## Calculated effective electron mass and mean nearest-neighbour distance of crystals that contain sulfur

The table lists effective electron mass and mean nearest-neighbour distance for 11 crystals that contain sulfur. All values were obtained from LDA calculations in SIESTA.

```
crystal	electron mass (mₑ)	mean nearest-neighbour distance (Å)
CdHgS2 (P-4m2)	0.042	2.514
ZnHgS2 (P3m1)	0.081	2.349
AlInS3 (R32)	0.128	2.440
AgGaS2 (I-42d)	0.138	2.334
GaInS2 (P-6m2)	0.140	2.425
RbBiS2 (R-3m)	0.219	2.942
Li2Ga2TeS3 (C2)	0.318	2.349
CdPbS2 (P-4m2)	0.337	2.599
LiHS (Pmc2_1)	0.442	1.738
MgPbS2 (R3m)	0.509	2.537
Na3AsS3 (R3c)	0.947	2.510
```

Across these crystals, mean nearest-neighbour distance does not follow effective electron mass in any evident way. Across the set, effective electron mass spans 0.042 mₑ (CdHgS2) to 0.947 mₑ (Na3AsS3).